Distance to the site's neighbours, maximum gap near the Fermi level and change in volume per atom for aluminium-doped crystals that contain oxygen

For each of 8 aluminium-doped crystals that contain oxygen, the distance to the site's neighbours, maximum gap near the Fermi level and change in volume per atom were calculated using HSE06 as implemented in the unnamed plane-wave code, and the results are collected in the following table.

```json
[
  {"crystal": "GaCuO2", "crystal structure": "Pna2_1", "defect": "Al-doped, cell of 32 atoms", "mean distance to neighbours (Å)": 1.769, "max. gap near the Fermi level (eV)": 1.221, "change in volume (%)": -0.87},
  {"crystal": "Bi2SeO2", "crystal structure": "I4/mmm", "defect": "Al-doped, cell of 25 atoms", "mean distance to neighbours (Å)": 1.832, "max. gap near the Fermi level (eV)": 1.514, "change in volume (%)": -0.10},
  {"crystal": "Cd2SnO4", "crystal structure": "Pbam", "defect": "Al-doped, cell of 28 atoms", "mean distance to neighbours (Å)": 1.950, "max. gap near the Fermi level (eV)": 1.554, "change in volume (%)": -2.59},
  {"crystal": "Pb3O4", "crystal structure": "Pbam", "defect": "Al-doped, cell of 28 atoms", "mean distance to neighbours (Å)": 1.993, "max. gap near the Fermi level (eV)": 1.658, "change in volume (%)": -4.69},
  {"crystal": "InAgO2", "crystal structure": "R-3m", "defect": "Al-doped, cell of 28 atoms", "mean distance to neighbours (Å)": 1.960, "max. gap near the Fermi level (eV)": 1.782, "change in volume (%)": -4.06},
  {"crystal": "CdSiSnO5", "crystal structure": "C2/c", "defect": "Al-doped, cell of 32 atoms", "mean distance to neighbours (Å)": 1.752, "max. gap near the Fermi level (eV)": 2.672, "change in volume (%)": 1.15},
  {"crystal": "MnNiHO3", "crystal structure": "Cmc2_1", "defect": "Al-doped, cell of 24 atoms", "mean distance to neighbours (Å)": 1.873, "max. gap near the Fermi level (eV)": 3.560, "change in volume (%)": -1.52},
  {"crystal": "YGaO3", "crystal structure": "P6_3cm", "defect": "Al-doped, cell of 30 atoms", "mean distance to neighbours (Å)": 1.901, "max. gap near the Fermi level (eV)": 4.858, "change in volume (%)": -0.87}
]
```

- On the whole, the change in volume per atom tends to be smaller where the distance to the site's neighbours is larger.
- The trend does not hold for Al-doped Bi2SeO2 and Al-doped GaCuO2. The distance to the site's neighbours is larger for Al-doped Bi2SeO2 (1.832 Å) than for Al-doped GaCuO2 (1.769 Å), but the change in volume per atom of Al-doped Bi2SeO2, -0.10 %, is larger than the -0.87 % of Al-doped GaCuO2.
- Al-doped CdSiSnO5 shows the largest change in volume per atom of all entries, 1.15 %. At the other end of the range lies Al-doped Pb3O4, with -4.69 %.